In this example we consider 10 point defects in crystals that contain nitrogen. For each of them the change in volume per atom and density of states near the Fermi level were calculated at the PBEsol level using the unnamed code, and the results are collected in the following table.

```
crystal	crystal structure	defect	change in volume (%)	DOS within 0.4 eV of the Fermi level (states/eV per atom)
HfN	NiAs type	C-doped, cell of 48 atoms	0.326	0.24
NbN	NiAs type	Ag-doped, cell of 36 atoms	0.813	0.26
ZrHfN2	P-6m2	W-doped, cell of 36 atoms	-1.090	0.27
ZrN	rock salt	Y-doped, cell of 32 atoms	1.041	0.31
Hf3TiN4	C2/m	C-doped, cell of 48 atoms	0.302	0.35
Zr4HfN4	I4/m	Bi-doped, cell of 36 atoms	1.623	0.37
TiN	rock salt	Lu-doped, cell of 32 atoms	2.283	0.38
ZrTiN2	C2	Sn-doped, cell of 32 atoms	2.043	0.40
MoN	P6_3/mmc	Ge-doped, cell of 32 atoms	1.257	0.40
Ta2CN	Cmc2_1	B-doped, cell of 32 atoms	1.147	0.58
```

Broadly speaking, the change in volume per atom increases with the density of states near the Fermi level in this set, so that a higher density of states near the Fermi level generally means a larger change in volume per atom. Not every crystal fits this picture. For B-doped Ta2CN the density of states near the Fermi level is 0.58 states/eV per atom, which is higher than the 0.38 states/eV per atom of Lu-doped TiN, but for Lu-doped TiN the change in volume per atom is 2.283 %, and that of B-doped Ta2CN, 1.147 %, is smaller. If we separate the 4 crystals that contain hafnium from the rest, we find an average change in volume per atom of 0.290 % for this group and 1.431 % for the remaining crystals. The change in volume per atom ranges from −1.090 % for W-doped ZrHfN2 to 2.283 % for Lu-doped TiN.